### Results for crystals that contain hafnium, densities of states near the Fermi level

I calculated the densities of states near the Fermi level of 7 crystals that contain hafnium with PBE in FLEUR. The results are in the table. The geometries come from a prior relaxation with PBEsol. For completeness: the mean atomic mass is derived from the formula alone.

```
crystal          structure  DOS within 0.2 eV of the Fermi level (states/eV per atom)  mean atomic mass (u)
ZrHfC2              P4/mmm                                                       0.14                  73.4
HfCoB                P-62m                                                       0.34                  82.7
CsHfF3    cubic perovskite                                                       0.84                  73.7
HfPt2Si             P2_1/m                                                       0.42                 149.2
HfTiC2            I4_1/amd                                                       0.14                  62.6
Hf3PtSi4                Pm                                                       0.34                 105.4
ZrHfC2                R-3m                                                       0.15                  73.4
```

Crystals with a higher density of states near the Fermi level mostly have a higher mean atomic mass as well, though not without exceptions. Compare CsHfF3 with Hf3PtSi4: density of states near the Fermi level 0.84 states/eV per atom against 0.34 states/eV per atom, mean atomic mass 73.7 u against 105.4 u. The density of states near the Fermi level of CsHfF3 is higher, and still its mean atomic mass is lower.